I used GPAW with PBE to calculate the work function and density of states near the Fermi level of 17 films that contain palladium, and the table lists the results.

| crystal | crystal structure | film | work function (eV) | DOS within 0.2 eV of the Fermi level (states/eV per atom) |
|---|---|---|---|---|
| Pd2Pt(001) | I4/mmm | 11.9 Å | 5.1 | 2.05 |
| CoNiPd(11-20) | P3m1 | 3.9 Å | 4.6 | 1.41 |
| TiPdGe(10-10) | P-62m | 3.8 Å | 4.5 | 1.31 |
| Fe3Pd(111) | Cu3Au type | 8.6 Å | 4.7 | 1.22 |
| Cu2PdPt(010) | C2/m | 4.1 Å | 4.8 | 1.11 |
| LiPd3(111) | Cu3Au type | 4.5 Å | 4.7 | 1.10 |
| FeCoPd(0001) | – | 12 Å, Pd at the surface | 4.9 | 0.84 |
| Ca2CdPd(010) | Amm2 | 4.2 Å | 2.9 | 0.55 |
| PdSn(100) | Pnma | 6.2 Å | 4.2 | 0.55 |
| CaPd2Ge2(100) | I4/mmm | 6.5 Å | 3.9 | 0.54 |
| Ca2Pd3Te5(11-20) | – | 10 Å, Ca at the surface | 3.9 | 0.53 |
| Pd2TeSe(11-20) | P-6m2 | 6.1 Å | 4.8 | 0.50 |
| PdPtGe2(010) | Pmc2_1 | 12.5 Å | 4.7 | 0.50 |
| PdBi2(001) | C2/m | 22.4 Å | 4.1 | 0.45 |
| NiPdSiGe(100) | Pmn2_1 | 5.1 Å | 4.5 | 0.42 |
| PdPtSn8(100) | C222 | 6.5 Å | 4.0 | 0.34 |
| Pd3Te4I2(10-10) | – | 11 Å, I at the surface | 5.2 | 0.29 |

No clear trend links the work functions in the table to the densities of states near the Fermi level. The work function is largest for Pd3Te4I2(10-10) and smallest for Ca2CdPd(010), with values of 5.2 eV and 2.9 eV. Averaged over the 3 crystals that contain calcium, the work function is 3.6 eV. For the rest of the table, the mean is 4.6 eV.